Calculated band gap and volume per atom of crystals that contain sulfur

Calculations with PBEsol in GPAW 26.7.0 were performed for 14 crystals that contain sulfur, and the resulting band gap and volume per atom are collected in the table below.

\begin{tabular}{lrr}
\hline
crystal & band gap (eV) & volume per atom (Å³) \\
\hline
SnPb2SeS2 (Imm2) & 0.0 & 25.798 \\
Fe3S4 (Fd-3m) & 0.0 & 14.326 \\
Cu6TeSeS4 (P3m1) & 0.0 & 18.472 \\
Ge3Te2S (I4/mmm) & 0.0 & 23.508 \\
Cd2HgS3 (Imm2) & 0.5 & 24.931 \\
Na2TiZnSe3S (Cm) & 0.6 & 23.804 \\
RbCuS2 (Cmcm) & 0.8 & 31.170 \\
Li2TaNbS6 (R3) & 0.9 & 19.015 \\
SiSn3Se4S4 (P1) & 1.5 & 27.685 \\
MgCdS2 (Cm) & 2.0 & 23.525 \\
Na6ZnS4 (P6\_3mc) & 2.1 & 21.201 \\
Rb2GeS3 (C2/m) & 2.2 & 30.032 \\
MgZn5S6 (P31m) & 2.3 & 19.768 \\
La4SeSO4 (P2/m) & 2.6 & 19.727 \\
\hline
\end{tabular}

No consistent connection is found between the band gap and the volume per atom of the crystals listed.